**Calculated formation energy, shear modulus, bulk modulus and volume per atom: crystals that contain antimony**

The table lists formation energy, shear modulus, bulk modulus and volume per atom for 12 crystals that contain antimony, calculated with LDA in CP2K 2026.2.

```
crystal             formation energy (eV/atom)  shear modulus (GPa)  bulk modulus (GPa)  volume per atom (Å³)
AlSb (Pa-3)                            -0.0951                   35                56.2                25.866
InSb (zinc blende)                     -0.1135                   22                46.5                33.748
In3Sb2P (Imm2)                         -0.1239                   26                52.9                30.519
AlGa4Sb5 (Imm2)                        -0.1588                   34                56.1                27.909
In4SbAs2P (P-42m)                      -0.1609                   26                57.8                28.390
Al3GaSb4 (P-43m)                       -0.1832                   33                56.6                28.235
Al3BiSbAs (P3m1)                       -0.1845                   32                56.8                27.054
Bi2Sb2Te5S (Cm)                        -0.1885                   24                39.0                30.891
Al2GaInSb2As2 (Pm)                     -0.2382                   33                60.3                26.400
Al3Sb2As (Imm2)                        -0.2809                   35                61.5                26.232
Al2SbAs (Pmn2_1)                       -0.3265                   37                64.1                25.198
ScSb3Te2Se4 (R3m)                      -0.5075                   25                41.5                26.756
```

Of the crystals listed, Al2SbAs has the highest bulk modulus and Bi2Sb2Te5S the lowest. As a tendency, shear modulus is higher in crystals whose bulk modulus is higher. In4SbAs2P and AlGa4Sb5 depart from this. The bulk modulus of In4SbAs2P is higher (57.8 GPa against 56.1 GPa), but its shear modulus is lower (26 GPa against 34 GPa). Of the crystals listed, 7 contain aluminium. Their mean bulk modulus is 58.8 GPa, against 47.5 GPa for the others. Whether each crystal can be synthesized is not established by these calculations, and some are known only on paper.